Table of band gap and mean nearest-neighbour distance for crystals of space group Cm

The following table gives the band gap and mean nearest-neighbour distance for 11 crystals of space group Cm. The values are results of r2SCAN calculations run in VASP 6.6.1. The column for mean atomic mass requires no calculation, since it is determined by the chemical formula.

| crystal | band gap (eV) | mean nearest-neighbour distance (Å) | mean atomic mass (u) |
|---|---|---|---|
| Si2GeSnC | 0.000 | 2.0970 | 51.90 |
| Ti4Al3Mo | 0.000 | 2.7170 | 46.05 |
| TaNbWMoAs8 | 0.000 | 2.5785 | 96.09 |
| MgGe2SnSb4 | 0.000 | 2.8377 | 96.91 |
| AlGa2As2N | 0.000 | 2.1124 | 55.05 |
| Si3GeSnC3 | 0.000 | 1.9831 | 38.95 |
| Cs4Bi3Cl3 | 0.000 | 3.2305 | 126.49 |
| Al2GaIn2Sb5 | 0.738 | 2.7011 | 96.21 |
| MgZnCd2S4 | 2.161 | 2.4156 | 55.34 |
| ScIn3O6 | 2.439 | 2.0762 | 48.54 |
| Mg2ZnCdS4 | 2.652 | 2.4040 | 44.33 |

The crystals Cs4Bi3Cl3 and Si3GeSnC3 mark the two ends of the range in mean nearest-neighbour distance, with 3.2305 Å and 1.9831 Å, respectively. The data suggest that mean nearest-neighbour distance and mean atomic mass are linked, in the sense that a higher mean atomic mass is mostly found together with a larger mean nearest-neighbour distance.

The trend does not hold for all pairs. The mean nearest-neighbour distance of Ti4Al3Mo is larger than that of AlGa2As2N (2.7170 Å against 2.1124 Å), but its mean atomic mass is lower (46.05 u against 55.05 u). Although the mean nearest-neighbour distance of Ti4Al3Mo (2.7170 Å) is close to that of Al2GaIn2Sb5 (2.7011 Å), the two differ clearly in mean atomic mass, with 46.05 u against 96.21 u.